**Point defects in crystals that contain cadmium: maximum shift of a host atom and maximum gap near the Fermi level**

Below are maximum shift of a host atom and maximum gap near the Fermi level for 18 point defects in crystals that contain cadmium. All values come from PBEsol calculations run in GPAW.

\begin{tabular}{lrrrr}
\hline
crystal & crystal structure & defect & max. shift of a host atom (Å) & max. gap near the Fermi level (eV) \\
\hline
CdHgTeS & R3m & Cd interstitial, cell of 29 atoms & 1.63 & 0.32 \\
Zn3Cd3Te5Se & P3m1 & Te vacancy (site 4 of 5), cell of 35 atoms & 0.86 & 0.37 \\
Al2CdSe4 & spinel & Al interstitial, cell of 29 atoms & 1.87 & 0.42 \\
CdPb4Te4S & R3m & Cd-on-Pb antisite (site 1 of 4), cell of 30 atoms & 0.20 & 0.46 \\
Cd3Te2Se & Pm & Te-on-Se antisite (site 2 of 2), cell of 24 atoms & 0.13 & 0.50 \\
Zn2Cd2TeSe3 & P3m1 & Zn vacancy (next to 1 Se and 3 Te), cell of 31 atoms & 0.17 & 0.51 \\
In2CdSe4 & I-4 & Cd interstitial, cell of 36 atoms & 0.36 & 0.66 \\
ZnCd5Te6 & P31m & Zn-on-Cd antisite (site 2 of 2), cell of 36 atoms & 0.14 & 0.74 \\
In2CdO4 & spinel & In vacancy, cell of 27 atoms & 0.27 & 0.85 \\
Zn2Cd2SeS3 & P3m1 & S-on-Se antisite, cell of 32 atoms & 0.14 & 0.87 \\
Zn2Cd4Se5S & P3m1 & Se vacancy (site 3 of 5), cell of 35 atoms & 0.60 & 0.91 \\
ZnCdTe2 & P3m1 & Te vacancy (next to 3 Cd and 1 Zn), cell of 35 atoms & 0.76 & 1.05 \\
Zn2CdHgS4 & P3m1 & Hg vacancy, cell of 31 atoms & 0.26 & 1.11 \\
CdS & wurtzite & Cd vacancy, cell of 35 atoms & 0.13 & 1.17 \\
Cd2SeS & P3m1 & Se vacancy, cell of 35 atoms & 0.72 & 1.27 \\
CdSe & zinc blende & Se vacancy, cell of 31 atoms & 0.49 & 1.40 \\
Zn2BeCdS4 & P3m1 & S interstitial, cell of 33 atoms & 1.12 & 1.68 \\
MgCdF4 & Cmmm & Mg vacancy, +1.5\% biaxial strain in the (010) plane, cell of 23 atoms & 0.31 & 4.28 \\
\hline
\end{tabular}

Maximum gap near the Fermi level and maximum shift of a host atom do not appear to be linked in any clear way here.